**Work function, surface energy, density of states near the Fermi level and net spin moment per atom of films with (001) faces that contain iron**

In this experiment 12 films with (001) faces that contain iron were calculated with PBEsol in VASP, and their work function, surface energy, density of states near the Fermi level and net spin moment per atom are set out below.

```
crystal          crystal structure    film  work function (eV)  surface energy (J/m²)  DOS within 0.2 eV of the Fermi level (states/eV per atom)  net moment per atom (μB)
Fe2As(001)                  P4/nmm  11.6 Å               3.958                  1.049                                                      0.861                      1.09
Fe(001)                        bcc  10.1 Å               4.024                  3.005                                                      1.196                      2.43
FeCo2(001)                  I4/mmm  21.3 Å               4.686                  3.056                                                      1.062                      1.91
Fe2Si(001)                  I4/mmm   4.4 Å               4.619                  3.142                                                      1.100                      1.35
CrAl2FeGe2(001)              P-4m2  23.0 Å               4.481                  1.531                                                      0.537                      0.49
FeRu(001)                    Fd-3m   5.5 Å               4.859                  3.062                                                      1.650                      1.12
FeSb2(001)                    Pnnm   4.7 Å               4.212                  1.042                                                      0.744                      0.54
FeNi(001)                     C2/m  12.8 Å               4.245                  2.758                                                      0.914                      1.67
Fe4Co(001)                  I4/mmm   7.0 Å               3.955                  3.027                                                      1.183                      2.50
Mn2Fe3(001)                   Fmmm   9.9 Å               5.015                  2.950                                                      1.437                      1.69
FeGe(001)                    P2_13   4.6 Å               4.628                  1.483                                                      0.895                      1.02
Fe2Co3(001)                   C2/m   4.0 Å               4.411                  2.943                                                      1.001                      2.19
```

On the whole, the density of states near the Fermi level is higher where the net spin moment per atom is larger. Fe2Co3(001) and FeRu(001) do not fit the pattern. With 2.19 μB, Fe2Co3(001) has a larger net spin moment per atom than FeRu(001) with 1.12 μB, yet the density of states near the Fermi level of Fe2Co3(001) (1.001 states/eV per atom) is lower than that of FeRu(001) (1.650 states/eV per atom).

The 3 crystals that contain cobalt have a mean net spin moment per atom of 2.20 μB, the remainder one of 1.27 μB. The net spin moment per atom ranges from 0.49 μB for CrAl2FeGe2(001) to 2.50 μB for Fe4Co(001).